## Numerical experiment: band gaps of crystals of four elements

In this experiment 6 crystals of four elements were calculated with vdW-DF-cx+U in VASP, and their band gaps are set out below. Geometries were taken from a prior relaxation with PBE. Mean atomic masses were obtained from the formulae rather than computed.

| crystal | mean atomic mass (u) | band gap (eV) |
|---|---|---|
| Li2NiP2O7 (Imma) | 20.54 | 2.59 |
| Li2PdP2O7 (Imma) | 24.52 | 0.86 |
| K2MgCrF6 (I4/mmm) | 26.85 | 3.18 |
| Li2PtP2O7 (Imma) | 31.91 | 0.95 |
| LaGdV2O6 (P4/mmm) | 49.40 | 0.00 |
| Zn2Cd4TeS5 (P3m1) | 72.36 | 0.32 |

The band gap ranges from 0.00 eV for LaGdV2O6 to 3.18 eV for K2MgCrF6. The band gap and the mean atomic mass broadly run against each other: crystals whose band gap is larger mostly have a lower mean atomic mass.

The tendency fails for K2MgCrF6 relative to Li2NiP2O7: the band gap is larger for K2MgCrF6 (3.18 eV, as against 2.59 eV), whereas the mean atomic mass is higher (26.85 u, as against 20.54 u). Moving down the group, the band gap rises at some steps and falls at others (Li2NiP2O7 2.59 eV, Li2PdP2O7 0.86 eV, Li2PtP2O7 0.95 eV).

It should be borne in mind that these calculations say nothing about whether every crystal listed can be synthesised. Some are known only on paper.